For 14 crystals of space group P4/mmm that contain rhodium, the elastic constant C13, elastic constant C44 and volume per atom given here were calculated with PET-OMat-S, using UPET.

```
crystal     C13 (GPa)  C44 (GPa)  volume per atom (Å³)
Ti4CoNiRh2      147.3       54.2                14.295
Ti2CuRh         142.7       61.2                14.727
Al5RhWMo         94.8       69.7                15.108
Al5RhMo2        100.4       71.0                15.119
Al5RhW2          98.1       71.6                15.126
TiRh2W          164.6       78.9                14.913
Ga2RhRu         133.2       80.2                13.905
Al6NiPtRh4      166.5      101.3                13.494
TaVRh2          172.9      114.3                14.791
Al4Ni3Rh        139.9      115.0                12.457
NbCo2Rh         159.3      166.0                13.068
Rh2WMo          179.7      176.7                14.851
Co2RhW          180.7      178.6                12.600
TaRh6W          191.0      186.1                14.561
```

Among these crystals, TaRh6W has the highest elastic constant C44, at 186.1 GPa, and Ti4CoNiRh2 the lowest, at 54.2 GPa. Where the elastic constant C13 is higher, the elastic constant C44 is mostly higher as well. For Ti4CoNiRh2 (elastic constant C13 147.3 GPa, elastic constant C44 54.2 GPa) and Al5RhW2 (elastic constant C13 98.1 GPa, elastic constant C44 71.6 GPa), the tendency fails: the higher elastic constant C13 belongs to Ti4CoNiRh2, yet its elastic constant C44 is lower. Among the 3 crystals that contain titanium, the elastic constant C44 averages 64.8 GPa, while the others average 121.0 GPa.